Calculations with PET-MAD-S 1.6, carried out in UPET 0.3.1, give the transverse speed of sound and longitudinal speed of sound of the 10 crystals that contain nitrogen listed below. The mean atomic mass in the table is not a result of the calculations but follows from the formula.

| crystal | mean atomic mass (u) | transverse speed of sound (km/s) | longitudinal speed of sound (km/s) |
|---|---|---|---|
| HfMoN2 (P-6m2) | 75.61 | 3.65 | 6.131 |
| HfTiNb2N4 (P2/m) | 58.52 | 3.59 | 6.662 |
| In2BAsN2 (Imm2) | 57.23 | 2.67 | 5.349 |
| ScInN2 (Pna2_1) | 46.95 | 3.03 | 6.153 |
| ScZrN2 (R-3m) | 41.05 | 5.20 | 8.513 |
| Sc3InN4 (R-3m) | 38.21 | 5.01 | 8.316 |
| YAl3Ga2N6 (Cm) | 32.78 | 4.28 | 7.966 |
| Ti4CN3 (Pmmm) | 30.69 | 5.60 | 9.480 |
| TiAlN2 (R3m) | 25.72 | 5.21 | 9.369 |
| SiCN2 (Pmn2_1) | 17.03 | 7.02 | 11.449 |

On the whole, a higher transverse speed of sound goes with a higher longitudinal speed of sound in this table. Against this trend, HfMoN2 has a higher transverse speed of sound than HfTiNb2N4 (3.65 km/s and 3.59 km/s), but a longitudinal speed of sound that is lower, 6.131 km/s as opposed to 6.662 km/s. Taken on their own, the 3 crystals that contain indium give a mean longitudinal speed of sound of 6.606 km/s, against 8.510 km/s for the rest.